For this report I calculated the maximum zone-centre phonon frequency without LO shift, density, lattice parameter c and minimum optical phonon frequency of 6 crystals of the CdI2 type that contain selenium with LDA, using GPAW, and the results are collected in the table.

| crystal | max. phonon at Γ, no LO shift (cm⁻¹) | density (g/cm³) | c (Å) | min. optical phonon at Γ (cm⁻¹) |
|---|---|---|---|---|
| ZrSe2 | 252.56 | 5.928 | 5.93 | 119 |
| SnSe2 | 242.88 | 6.241 | 5.90 | 127 |
| TiSe2 | 317.01 | 5.774 | 5.78 | 143 |
| NbSe2 | 311.59 | 6.914 | 6.04 | 154 |
| TaSe2 | 271.12 | 9.206 | 6.10 | 160 |
| PtSe2 | 219.15 | 10.198 | 4.75 | 162 |

I found the highest density for PtSe2, at 10.198 g/cm³, while the lowest belongs to TiSe2, at 5.774 g/cm³. There is a rough trend in the table. The crystals with a higher density usually also have a higher minimum optical phonon frequency. For ZrSe2 and TiSe2, the relation is reversed. The density of ZrSe2 is higher (5.928 g/cm³ against 5.774 g/cm³), but its minimum optical phonon frequency is lower (119 cm⁻¹ against 143 cm⁻¹).